The following c-axis product of resistivity and mean free path, electron–phonon coupling constant and Drude plasma energy of 8 crystals that contain niobium come from calculations I ran in the unnamed plane-wave code with r2SCAN.

```
crystal   structure  c-axis product of resistivity and mean free path (×10⁻¹⁶ Ω m²)  electron–phonon coupling λ  Drude plasma energy (eV)
NbW2         I4/mmm                                                           11.20                        0.16                     6.918
Ta2NbMo3     P4/mmm                                                            7.93                        0.27                     7.774
TaNb2WC2       P3m1                                                           13.67                        0.37                     4.475
NbAl       I4_1/amd                                                            8.31                        0.40                     4.475
NbAu3        P4/mmm                                                           17.45                        0.41                     6.271
Nb2GaC          R3m                                                           37.26                        0.43                     4.712
HfNb2C3       P-3m1                                                           15.10                        0.69                     5.300
NbAlC2         R-3m                                                           19.56                        0.78                     4.616
```

I see a general tendency for electron–phonon coupling constant and c-axis product of resistivity and mean free path to increase together. The tendency does not hold for Ta2NbMo3 and NbW2. Although Ta2NbMo3 has the larger electron–phonon coupling constant, 0.27 compared with 0.16, its c-axis product of resistivity and mean free path of 7.93 ×10⁻¹⁶ Ω m² is smaller than the 11.20 ×10⁻¹⁶ Ω m² of NbW2.